# Films with (110) faces: band gap and electron affinity from calculations

What you see in the table are the band gap and electron affinity of 12 films with (110) faces, calculated with PBE using SIESTA.

| crystal | crystal structure | film | band gap (eV) | electron affinity (eV) |
|---|---|---|---|---|
| Cs2ScInF6(110) | Fm-3m | 6.7 Å | 4.57 | 1.0 |
| LiSi2N3(110) | Cmc2_1 | 13.8 Å | 3.66 | 1.8 |
| NaLiSi4N6(110) | – | 9 Å, Na at the surface | 3.31 | 0.8 |
| BeSiN2(110) | I-42d | 8.6 Å | 2.57 | 3.7 |
| SiC(110) | zinc blende | 12.3 Å, H-capped | 1.83 | 3.3 |
| SiGe(110) | zinc blende | 7.9 Å, H-capped | 1.35 | 3.2 |
| InCuSe2(110) | I-42d | 4.1 Å | 1.29 | 4.0 |
| SnPb2S3(110) | I4/mmm | 11.9 Å | 1.18 | 3.1 |
| GaCuSe2(110) | I-42d | 8.1 Å | 1.11 | 4.0 |
| GaAs(110) | zinc blende | 16.3 Å | 0.79 | 4.0 |
| InN(110) | zinc blende | 10.6 Å | 0.48 | 4.7 |
| GaSb(110) | – | 13 Å, Sb at the surface | 0.47 | 3.9 |

Roughly speaking, the crystals with the larger electron affinity are the ones with the smaller band gap, though there are exceptions. BeSiN2(110) and SnPb2S3(110) go against the trend. BeSiN2(110) has the larger electron affinity of the two (3.7 eV versus 3.1 eV), but its band gap of 2.57 eV is larger than the 1.18 eV we get for SnPb2S3(110). Of all the crystals here, InN(110) has the largest electron affinity, at 4.7 eV, and NaLiSi4N6(110) has the smallest, at 0.8 eV.